# Calculated ionisation energy, electron affinity and band gap for single layers that contain chlorine

For 7 single layers that contain chlorine, I calculated the ionisation energy, electron affinity and band gap with rSCAN in VASP 6.6.1, and the results are in the table below. These calculations start from structures that had already been relaxed with r2SCAN.

```
crystal       ionisation energy (eV)  electron affinity (eV)  band gap (eV)
AsTeCl                           6.1                     4.0           2.13
BiTeCl                           6.3                     4.2           2.13
GaTeCl                           6.9                     4.2           2.70
ScTeCl                           7.3                     5.0           2.31
ZnSiCl6                          7.9                     3.6           4.38
Zn3SiPb2Cl18                     8.1                     6.3           1.84
ZnPbCl6                          8.4                     6.3           2.11
```

Although BiTeCl and ZnPbCl6 are nearly matched in band gap (2.13 eV and 2.11 eV), their electron affinity is quite different, 4.2 eV for BiTeCl and 6.3 eV for ZnPbCl6. Crystals with a larger band gap mostly have a smaller electron affinity, though not in every case.

Against this, GaTeCl has a larger band gap than AsTeCl (2.70 eV against 2.13 eV), while its electron affinity is larger: 4.2 eV against 4.0 eV. Taking the 4 crystals that contain tellurium, the mean electron affinity is 4.3 eV, against 5.4 eV for the rest.